**A table of maximum zone-centre phonon frequency without LO shift and minimum optical phonon frequency for crystals of space group Cm**

Here we summarize MACE-MPA-0 calculations in MACE 0.3.16 of the maximum zone-centre phonon frequency without LO shift and minimum optical phonon frequency for 10 crystals of space group Cm. The mean atomic mass is not a result of the calculations. It follows directly from the formula.

| crystal | max. phonon at Γ, no LO shift (cm⁻¹) | mean atomic mass (u) | min. optical phonon at Γ (cm⁻¹) |
|---|---|---|---|
| AlGa3B2N6 | 910.04 | 28 | -176.6 |
| Al2Ga3InN6 | 730.24 | 38 | 106.0 |
| Sc3Al3Ga2N8 | 667.30 | 29 | -102.8 |
| Zr4Hf2C3N3 | 610.35 | 67 | 105.1 |
| MgCu2SiSe3S | 426.89 | 56 | 65.9 |
| CdCu2SiTe3Se | 335.29 | 91 | 46.4 |
| VAlMoGe3 | 306.11 | 65 | 82.9 |
| TaNbSe5 | 258.12 | 96 | -42.9 |
| Ni3Sn3Bi | 207.40 | 106 | 77.9 |
| Cu2GeTe3 | 194.14 | 97 | 39.1 |

In general, crystals with a higher mean atomic mass have a lower maximum zone-centre phonon frequency without LO shift, although the relation is only approximate. Compare Al2Ga3InN6 and Sc3Al3Ga2N8. The mean atomic mass is higher for Al2Ga3InN6 (38 u against 29 u), but the maximum zone-centre phonon frequency without LO shift of Al2Ga3InN6 is higher (730.24 cm⁻¹ against 667.30 cm⁻¹), contrary to the trend.

Averaged over the 4 crystals that contain nitrogen, the maximum zone-centre phonon frequency without LO shift is 729.48 cm⁻¹. For the rest of the table it is 287.99 cm⁻¹. Of all the crystals listed, AlGa3B2N6 has the highest maximum zone-centre phonon frequency without LO shift (910.04 cm⁻¹) and Cu2GeTe3 the lowest (194.14 cm⁻¹).

The table lists imaginary phonon frequencies as negative numbers. A structure with any of these is not stable in the form shown.